For 10 crystals that contain sodium I computed the longitudinal speed of sound, elastic constant C12 and band gap with PBEsol in VASP 6.6.1, and the results are collected in the table below.

| crystal | structure | longitudinal speed of sound (km/s) | C12 (GPa) | band gap (eV) |
|---|---|---|---|---|
| Na3AsS3 | R3c | 4.0 | 22.28 | 2.1 |
| NaCdSb | P4/nmm | 3.0 | 9.90 | 0.1 |
| Na3PSe4 | I-43m | 3.0 | 15.29 | 1.0 |
| NaLaZr2O6 | P4/mmm | 7.1 | 65.53 | 3.1 |
| Na3AsS4 | I-43m | 3.7 | 15.42 | 1.4 |
| KNaH2 | P4/mmm | 5.0 | 10.00 | 2.3 |
| NaBO2 | I-42d | 9.3 | 70.45 | 6.1 |
| NaSbTe2 | R-3m | 3.2 | 17.89 | 0.7 |
| NaLiHgTe2 | P-4m2 | 2.9 | 15.54 | 0.3 |
| NaS3N | R-3c | 3.7 | 28.82 | 0.0 |

NaBO2 has the largest band gap in the table at 6.1 eV, while NaS3N has the smallest at 0.0 eV. There is a general tendency for the band gap to be larger where the longitudinal speed of sound is higher, with some exceptions. One pair that goes against the trend is NaS3N and Na3PSe4. The longitudinal speed of sound is 3.7 km/s for NaS3N and 3.0 km/s for Na3PSe4, while the band gap is 0.0 eV and 1.0 eV, so the band gap of NaS3N is smaller despite its higher longitudinal speed of sound.